Entries: 9 crystals of three elements. For each, mean nearest-neighbour distance, Young's modulus and bulk modulus as calculated with MACE-MPA-0 (MACE 0.3.16).

```
crystal            mean nearest-neighbour distance (Å)  Young's modulus (GPa)  bulk modulus (GPa)
NbMnC2 (P6_3/mmc)                                 2.10                 304.12                 296
Ta3VN5 (Cm)                                       2.07                 258.52                 230
TaPt4Ge (P-6m2)                                   2.62                  56.23                 210
MgNbC2 (P4/mmm)                                   2.23                 264.58                 208
AlGa2N3 (P3m1)                                    1.94                 249.85                 162
Al2CS (I-42d)                                     2.06                 146.77                 116
Ni4Te3Se (P-6m2)                                  2.62                  72.09                  99
Al4PtIr2 (C2/m)                                   2.52                 104.00                  93
Al4SbAs3 (P-43m)                                  2.51                  79.83                  70
```

In most rows a larger mean nearest-neighbour distance goes with a lower Young's modulus. Exception: NbMnC2 has the larger mean nearest-neighbour distance (2.10 Å vs 1.94 Å for AlGa2N3), but its Young's modulus is higher (304.12 GPa vs 249.85 GPa). Similar mean nearest-neighbour distance, different Young's modulus: Ta3VN5 (2.07 Å, 258.52 GPa) and Al2CS (2.06 Å, 146.77 GPa).